**Table of surface energy, mean nearest-neighbour distance and work function for films with (110) faces**

This table contains calculated values of surface energy, mean nearest-neighbour distance and work function for 9 films with (110) faces. The calculations used LDA and were carried out in the unnamed code.

\begin{tabular}{lrrrrr}
\hline
crystal & crystal structure & film & surface energy (J/m²) & mean nearest-neighbour distance (Å) & work function (eV) \\
\hline
Fe3CoB2(110) & Fmm2 & 8.8 Å & 3.425 & 2.033 & 4.8 \\
WB(110) & I4\_1/amd & 5.5 Å & 3.100 & 2.047 & 5.1 \\
NiCu(110) & P4/mmm & 3.4 Å & 2.491 & 2.357 & 5.3 \\
TiAg(110) & P4/nmm & 6.0 Å & 1.973 & 2.734 & 4.4 \\
NiCu2(110) & fluorite & 11.3 Å & 1.696 & 2.294 & 5.2 \\
ThS(110) & rock salt & 4.0 Å & 1.581 & 2.792 & 3.3 \\
Au(110) & fcc & 5.7 Å & 1.399 & 2.737 & 5.4 \\
PbS(110) & rock salt & 6.3 Å & 0.736 & 2.842 & 4.5 \\
MnZnS2(110) & P4/mmm & 4.9 Å & 0.500 & 2.399 & 4.7 \\
\hline
\end{tabular}

The largest value of mean nearest-neighbour distance is found for PbS(110), the smallest for Fe3CoB2(110). The two values are 2.842 Å and 2.033 Å. Crystals with a larger mean nearest-neighbour distance mostly have a lower surface energy. Compare ThS(110) (mean nearest-neighbour distance 2.792 Å, surface energy 1.581 J/m²) with MnZnS2(110) (mean nearest-neighbour distance 2.399 Å, surface energy 0.500 J/m²). Here the crystal with the larger mean nearest-neighbour distance has the higher surface energy.